# On the distance to the site's neighbours and change in volume per atom of point defects in crystals that contain germanium

For 15 point defects in crystals that contain germanium, the distance to the site's neighbours and change in volume per atom were calculated with GFN1-xTB using tblite, and the results are given in the following table.

```json
[
  {"crystal": "Si2GeSn", "crystal structure": "P-4m2", "defect": "Bi-doped, +0.75% biaxial strain in the (001) plane, cell of 32 atoms", "mean distance to neighbours (Å)": 2.66, "change in volume (%)": 0.308},
  {"crystal": "Si5GeSn2", "crystal structure": "R3m", "defect": "As-doped, cell of 32 atoms", "mean distance to neighbours (Å)": 2.55, "change in volume (%)": 0.190},
  {"crystal": "SiGe2", "crystal structure": "C2/m", "defect": "Al-doped, +0.5% biaxial strain in the (001) plane, cell of 36 atoms", "mean distance to neighbours (Å)": 2.48, "change in volume (%)": 0.344},
  {"crystal": "SiGe", "crystal structure": "wurtzite", "defect": "S-doped, cell of 36 atoms", "mean distance to neighbours (Å)": 2.44, "change in volume (%)": -0.959},
  {"crystal": "SiGe4Sn3", "crystal structure": "Cm", "defect": "Bi-doped, cell of 32 atoms", "mean distance to neighbours (Å)": 2.73, "change in volume (%)": 0.552},
  {"crystal": "Si2Ge7Sn", "crystal structure": "R3m", "defect": "As-doped, cell of 30 atoms", "mean distance to neighbours (Å)": 2.57, "change in volume (%)": -0.131},
  {"crystal": "Si3Ge7", "crystal structure": "R3m", "defect": "16.7% Mn", "mean distance to neighbours (Å)": 2.41, "change in volume (%)": -0.828},
  {"crystal": "GeSn", "crystal structure": "R-3m", "defect": "7.14% P", "mean distance to neighbours (Å)": 2.55, "change in volume (%)": -0.202},
  {"crystal": "Si5Ge7", "crystal structure": "P3m1", "defect": "Sb-doped, cell of 36 atoms", "mean distance to neighbours (Å)": 2.66, "change in volume (%)": 0.889},
  {"crystal": "Si2Ge3Sn", "crystal structure": "Cm", "defect": "Sb-doped, cell of 36 atoms", "mean distance to neighbours (Å)": 2.65, "change in volume (%)": 0.406},
  {"crystal": "SiGeSn2", "crystal structure": "P-4m2", "defect": "As-doped, cell of 32 atoms", "mean distance to neighbours (Å)": 2.67, "change in volume (%)": 0.436},
  {"crystal": "Si7Ge", "crystal structure": "R3m", "defect": "Ga-doped, +1% biaxial strain in the (0001) plane, cell of 32 atoms", "mean distance to neighbours (Å)": 2.48, "change in volume (%)": 0.722},
  {"crystal": "Ge3Sn", "crystal structure": "P6_3mc", "defect": "12.5% Al", "mean distance to neighbours (Å)": 2.47, "change in volume (%)": -1.171},
  {"crystal": "Ge3Sn2", "crystal structure": "Cm", "defect": "As-doped, cell of 30 atoms", "mean distance to neighbours (Å)": 2.57, "change in volume (%)": 0.265},
  {"crystal": "Si5Ge2Sn3", "crystal structure": "R3m", "defect": "20% P", "mean distance to neighbours (Å)": 2.41, "change in volume (%)": -1.800}
]
```

Crystals with a larger distance to the site's neighbours tended to have a larger change in volume per atom as well. This tendency did not hold for Bi-doped Si2GeSn and Ga-doped Si7Ge. Although Bi-doped Si2GeSn had the larger distance to the site's neighbours (2.66 Å against 2.48 Å), its change in volume per atom of 0.308 % was smaller than the 0.722 % of Ga-doped Si7Ge. With almost the same distance to the site's neighbours (2.48 Å against 2.47 Å), Ga-doped Si7Ge and Ge3Sn with 12.5% Al still differed markedly in change in volume per atom (0.722 % against −1.171 %).